# Computed minimum direct gaps across crystals that contain scandium

What follows is a table of minimum direct gaps for 7 crystals that contain scandium, computed with PBE in FLEUR. For the structures themselves, a prior relaxation with PBEsol was used. Keep in mind that the mean atomic mass is simply worked out from the formula.

| crystal | structure | minimum direct gap (eV) | mean atomic mass (u) |
|---|---|---|---|
| ScAl2InN4 | P4/mmm | 1.0 | 34 |
| Sc2AlIn2N5 | R3m | 1.6 | 42 |
| CuScO2 | P6_3/mmc | 2.3 | 35 |
| Lu2ScAlO6 | I4/m | 3.7 | 52 |
| Y2Sc2AlN5 | R3m | 1.1 | 36 |
| LaScO3 | R3c | 4.3 | 46 |
| Sc2GaN3 | C2/m | 0.8 | 34 |

For Sc2GaN3 the minimum direct gap is 0.8 eV, the smallest in the set, whereas LaScO3 reaches 4.3 eV, the largest. Mostly, the crystals with a higher mean atomic mass also show a larger minimum direct gap. Compare Sc2AlIn2N5 with CuScO2: Sc2AlIn2N5 has the higher mean atomic mass, 42 u against 35 u, while its minimum direct gap of 1.6 eV is smaller than the 2.3 eV of CuScO2. If you take the 3 crystals that contain oxygen, their minimum direct gap averages 3.4 eV, while the rest come to 1.1 eV. Calculations like these do not show whether all of these crystals can actually be made, and some exist only on paper.